# Computed net spin moments per atom across crystals that contain tellurium

Calculated net spin moments per atom are given for 10 crystals that contain tellurium, using TPSS as implemented in VASP. All structures had previously been relaxed at the PBEsol level. Unlike the other columns, the mean atomic mass comes from the formula alone.

| crystal | structure | net moment per atom (μB) | mean atomic mass (u) |
|---|---|---|---|
| MoTeO4 | Cmmm | 0.33 | 47.9 |
| VCuTeSe | Pmm2 | 0.50 | 80.3 |
| LiTi2Te4 | spinel | 0.14 | 87.6 |
| FeTe | NiAs type | 0.00 | 91.7 |
| MnZnTe2 | Pmmm | 0.00 | 93.9 |
| MnCdTe2 | Pmmm | 0.00 | 105.6 |
| TlFe3Te3 | P6_3/m | 0.87 | 107.8 |
| ZrVTe8 | P422 | 0.08 | 116.3 |
| TaVTe4 | P2/m | 0.25 | 123.7 |
| VPtTe4 | P2/m | 0.28 | 126.1 |

The tabulated values show no consistent link between net spin moment per atom and mean atomic mass.